## Mean nearest-neighbour distance and surface energy of films that contain nitrogen

For 10 films that contain nitrogen, the mean nearest-neighbour distance and surface energy were calculated with PET-OMat-S in UPET 0.3.1 and are given in the table.

| crystal | crystal structure | film | mean nearest-neighbour distance (Å) | surface energy (J/m²) |
|---|---|---|---|---|
| ScAl2Ga3N6(10-10) | P31m | 9.8 Å | 1.89 | 1.906 |
| Ta2Nb2CN3(11-20) | P3m1 | 7.5 Å | 2.14 | 2.703 |
| WMo3N4(11-20) | P-6m2 | 5.7 Å | 2.07 | 1.992 |
| Ti2CrN3(001) | Immm | 17.5 Å | 2.06 | 2.352 |
| Sc5AlN6(10-10) | P31m | 5.4 Å | 2.02 | 1.392 |
| AlGaInN3(010) | Cm | 6.5 Å | 1.91 | 1.631 |
| Zr2Hf2CN3(11-20) | R3m | 6.4 Å | 2.13 | 2.538 |
| Sc4AlN5(100) | C2/m | 18.0 Å | 2.12 | 3.046 |
| ZrHfNbN3(010) | Imm2 | 4.5 Å | 2.20 | 1.169 |
| GaIn3AsN3(11-20) | P3m1 | 5.4 Å | 2.13 | 0.644 |

The largest mean nearest-neighbour distance in the table belongs to ZrHfNbN3(010) (2.20 Å), the smallest to ScAl2Ga3N6(10-10) (1.89 Å). In this table, mean nearest-neighbour distance and surface energy show no clear relation.